The maximum gap near the Fermi level and substitution energy of 11 point defects in crystals that contain zinc were calculated with r2SCAN by means of the unnamed code. The values are reported in the table below.

| crystal | crystal structure | defect | max. gap near the Fermi level (eV) | substitution energy (eV) |
|---|---|---|---|---|
| Mg2Zn3CdO6 | Cm | Y-doped, cell of 36 atoms | 1.6 | −0.901 |
| MgZn6CdO8 | Cm | F-doped, cell of 32 atoms | 1.2 | 0.032 |
| ZnCu2SiSe4 | Pmn2_1 | Cd-doped, cell of 32 atoms | 0.9 | 0.173 |
| ZnCu2GeS4 | I-42m | Cd-doped, cell of 40 atoms | 0.8 | 0.373 |
| Zn3Hg3Te2Se3S | P31m | Al-doped, cell of 36 atoms | 0.3 | 0.475 |
| ZnTe | zinc blende | Hf-doped, cell of 32 atoms | 1.5 | 1.820 |
| ZnGa2O4 | spinel | Co-doped, cell of 28 atoms | 2.3 | 1.857 |
| ZnCd6Se3S4 | R3m | P-doped, cell of 42 atoms | 1.0 | 2.580 |
| ZnWO4 | P2/c | N-doped, cell of 24 atoms | 1.8 | 4.911 |
| Mg3Zn2O5 | I4/mmm | In-doped, cell of 50 atoms | 2.4 | 5.024 |
| Zn4SiSnO8 | F-43m | P-doped, cell of 56 atoms | 0.8 | 5.829 |

The highest substitution energy in the table is found for P-doped Zn4SiSnO8 (5.829 eV), and the lowest substitution energy for Y-doped Mg2Zn3CdO6 (−0.901 eV). For these crystals, knowledge of the maximum gap near the Fermi level gives no clear indication of the substitution energy. A mean substitution energy of 0.570 eV is obtained for the 3 crystals that contain cadmium, as compared with 2.558 eV for the others.